Crystals that contain tantalum and their calculated densities of states near the Fermi level

For 9 crystals that contain tantalum, we calculated the densities of states near the Fermi level with vdW-DF-cx, using SIESTA. The results are collected in the table below. The crystal structures had been relaxed with r2SCAN before these calculations. The mean atomic mass in the table is not a result of the calculations but follows directly from the formula. These results do not indicate whether the crystals can all be made. Some of them have so far existed only on paper.

```
crystal            mean atomic mass (u)  DOS within 0.2 eV of the Fermi level (states/eV per atom)
Ta3Mo (Cmcm)                     159.70                                                      1.030
TaNb (Cmmm)                      136.93                                                      1.444
Ta3WSi2Ge2 (Pm)                  116.01                                                      0.446
Ta2SiGe (Immm)                   115.65                                                      0.467
TaNb4Ru5 (P2/m)                  105.79                                                      0.685
Ta3NbN5 (Cm)                      78.42                                                      0.185
TaNbN2 (P-6m2)                    75.47                                                      0.077
TiTaNbN3 (I4mm)                   60.62                                                      0.440
Ti2TaNbSi4 (Pmmm)                 60.24                                                      0.455
```

A higher density of states near the Fermi level is mostly accompanied by a higher mean atomic mass in this set, though not in every case. Compared with Ta3NbN5, Ti2TaNbSi4 has a higher density of states near the Fermi level (0.455 states/eV per atom versus 0.185 states/eV per atom) but a mean atomic mass that is lower (60.24 u versus 78.42 u), contrary to the general tendency. With almost equal densities of states near the Fermi level (0.446 states/eV per atom for Ta3WSi2Ge2, 0.440 states/eV per atom for TiTaNbN3), the two crystals still differ distinctly in mean atomic mass: 116.01 u against 60.62 u.